Using MACE at the MACE-MPA-0 level, we computed the bulk modulus and volume per atom of 12 crystals that contain cadmium. The table collects these results.

```
crystal               bulk modulus (GPa)  volume per atom (Å³)
Cd5SeS4 (Immm)                     67.28                 21.43
Cd2Co3Ni3C2 (P4mm)                169.16                 11.38
YCd4SbS4 (P4/mmm)                  45.24                 25.74
Zr2AlIn2CdNi4 (Amm2)              105.09                 16.87
Mg3CdSn2O8 (Imm2)                 127.78                 12.58
Cd6SeS5 (Cm)                       48.78                 26.93
MgCd3Se2S2 (Cmm2)                  45.56                 27.43
Mg2ZnCdSe4 (Cm)                    45.70                 27.05
Mg2ZnCdO4 (Pm)                    101.25                 13.32
MgCd3Cu8 (P-4m2)                   88.61                 14.83
Y2ZrCdO6 (P2_1/c)                 110.84                 14.23
MgCdCuO3 (Cm)                     102.58                 13.50
```

Crystals with a larger volume per atom mostly have a lower bulk modulus, although this is a tendency rather than a strict rule. Zr2AlIn2CdNi4 and Mg2ZnCdO4 go against this. The volume per atom is larger for Zr2AlIn2CdNi4 (16.87 Å³) than for Mg2ZnCdO4 (13.32 Å³), whereas the bulk modulus of Zr2AlIn2CdNi4, 105.09 GPa, is higher than that of Mg2ZnCdO4, 101.25 GPa. Mg2ZnCdSe4 and YCd4SbS4 likewise do not follow the pattern, because Mg2ZnCdSe4 combines the larger volume per atom (27.05 Å³ versus 25.74 Å³) with a bulk modulus that is higher (45.70 GPa versus 45.24 GPa). If we take only the 4 crystals that contain sulfur, we find a mean bulk modulus of 51.72 GPa, compared with 106.38 GPa for all others.